Listed below are 6 crystals that contain gold with their elastic constant C13, Poisson's ratio and density of states near the Fermi level, all calculated with PBE using SIESTA.

```
crystal     structure  C13 (GPa)  Poisson's ratio  DOS within 0.2 eV of the Fermi level (states/eV per atom)
La2MgAu2Sn       P3m1         41           0.3729                                                       1.00
La2ZnAu        P4/mmm         47           0.3286                                                       0.92
NiCu2AuSn4       P3m1         59           0.3283                                                       0.34
GaAuSe2           R3m         25           0.4082                                                       0.26
Li3AuI4        I4/mmm         18           0.2982                                                       0.08
Li3AuBr4       I4/mmm         21           0.3186                                                       0.07
```

As a tendency, the density of states near the Fermi level increases with the elastic constant C13. NiCu2AuSn4 and La2MgAu2Sn are one exception to this tendency: NiCu2AuSn4 has the higher elastic constant C13 (59 GPa against 41 GPa), yet its density of states near the Fermi level is lower (0.34 states/eV per atom against 1.00 states/eV per atom).